Values of band gap and electron affinity in films that contain sulfur

The table covers 9 films that contain sulfur. Their band gap and electron affinity were obtained from calculations with HSE06 in Quantum ESPRESSO. Geometries were taken from a prior relaxation with r2SCAN.

```json
[
  {"crystal": "CaSO4(001)", "crystal structure": "Cmcm", "film": "10.5 Å", "band gap (eV)": 7.19, "electron affinity (eV)": 1.1},
  {"crystal": "SrS(001)", "crystal structure": "rock salt", "film": "12.0 Å", "band gap (eV)": 3.55, "electron affinity (eV)": 1.6},
  {"crystal": "NaHS(100)", "crystal structure": "P2_1/m", "film": "11.3 Å", "band gap (eV)": 4.01, "electron affinity (eV)": 1.6},
  {"crystal": "LaCuSO(100)", "crystal structure": "P4/nmm", "film": "7.9 Å", "band gap (eV)": 2.76, "electron affinity (eV)": 1.8},
  {"crystal": "Ba2S3(110)", "crystal structure": "I4_1md", "film": "8.3 Å", "band gap (eV)": 3.17, "electron affinity (eV)": 1.9},
  {"crystal": "ZrS2(100)", "crystal structure": "Pca2_1", "film": "9.6 Å", "band gap (eV)": 2.02, "electron affinity (eV)": 2.7},
  {"crystal": "MgNb2S4(001)", "crystal structure": "Pnnm", "film": "8.4 Å", "band gap (eV)": 0.56, "electron affinity (eV)": 4.0},
  {"crystal": "Zr2HfS6(10-10)", "crystal structure": "P-3m1", "film": "8.1 Å", "band gap (eV)": 2.03, "electron affinity (eV)": 5.1},
  {"crystal": "HgS(10-10)", "crystal structure": "wurtzite", "film": "14.4 Å", "band gap (eV)": 0.95, "electron affinity (eV)": 5.1}
]
```

CaSO4(001) marks the upper end of the band gap range with 7.19 eV, and MgNb2S4(001) the lower end with 0.56 eV. Where the electron affinity is larger, the band gap is usually smaller. Zr2HfS6(10-10) and MgNb2S4(001) do not follow this: Zr2HfS6(10-10) has the larger electron affinity (5.1 eV against 4.0 eV), but its band gap is larger (2.03 eV against 0.56 eV).